Values of minimum optical phonon frequency and band gap across crystals of space group I-4m2

The table lists the minimum optical phonon frequency and band gap of 13 crystals of space group I-4m2, calculated with r2SCAN in VASP.

```
crystal     min. optical phonon at Γ (cm⁻¹)  band gap (eV)
ScAl2N3                               213.5          2.851
Al2BSb3                                61.9          0.309
RbMg2AsSe                              35.4          0.988
Be2Cd3Se4S                             26.3          1.498
Al3AsN2                               148.7          0.000
Cd3Se2S                                40.2          1.146
Al2InSb3                               51.3          1.230
AlIn2AsP2                              57.8          1.365
GeSnO4                                151.9          2.002
Al3P2N                                141.2          1.254
Al2GaSb3                               63.1          1.044
Mg4CdSe3S2                             43.3          2.649
Al3As2P                               101.2          1.798
```

With 213.5 cm⁻¹, ScAl2N3 shows the highest minimum optical phonon frequency. Be2Cd3Se4S shows the lowest, with 26.3 cm⁻¹. The band gap varies without a discernible dependence on the minimum optical phonon frequency. A mean minimum optical phonon frequency of 167.8 cm⁻¹ is found for the 3 crystals that contain nitrogen, against 63.2 cm⁻¹ for all others.